**Minimum direct gaps of crystals that contain germanium**

The table lists the minimum direct gaps of 13 crystals that contain germanium, as calculated with TPSS in VASP. Prior to these calculations, all structures were relaxed using r2SCAN. Unlike the other values, the mean atomic mass follows from the chemical formula.

```
crystal              mean atomic mass (u)  minimum direct gap (eV)
Sc2GeTe2Se2 (I-4m2)                    82                    0.369
Ge4SnTe2S3 (R3m)                       76                    0.609
SiGe5 (I-4m2)                          65                    0.541
Hf3Ge3N8 (P-6)                         62                    1.704
SiGe3 (P-6m2)                          61                    0.355
Hf2GeO6 (P-3m1)                        58                    2.448
Si3Ge5 (Pmm2)                          56                    0.624
Ge3SnO8 (C2/m)                         39                    1.530
GeO2 (Pbca)                            35                    2.297
Si2GeO6 (C222)                         25                    5.066
Mg2SiGeO6 (Cc)                         25                    4.044
Si4GeC5 (Cm)                           25                    1.918
GeC2O6 (C222)                          21                    4.556
```

Of all entries, the minimum direct gap is largest for Si2GeO6 (5.066 eV) and smallest for SiGe3 (0.355 eV). The mean atomic mass is mostly lower where the minimum direct gap is larger. An exception is formed by Ge4SnTe2S3 and SiGe3: the minimum direct gap of Ge4SnTe2S3 (0.609 eV) is larger than that of SiGe3 (0.355 eV), yet its mean atomic mass (76 u) is higher than that of SiGe3 (61 u). For Hf3Ge3N8 relative to Si3Ge5, too, the tendency is not observed. With 1.704 eV against 0.624 eV, the minimum direct gap of Hf3Ge3N8 is larger, whereas its mean atomic mass of 62 u is higher than the value of 56 u found for Si3Ge5. For the 6 crystals that contain oxygen, the minimum direct gap averages 3.324 eV, whereas the remaining crystals average 0.874 eV.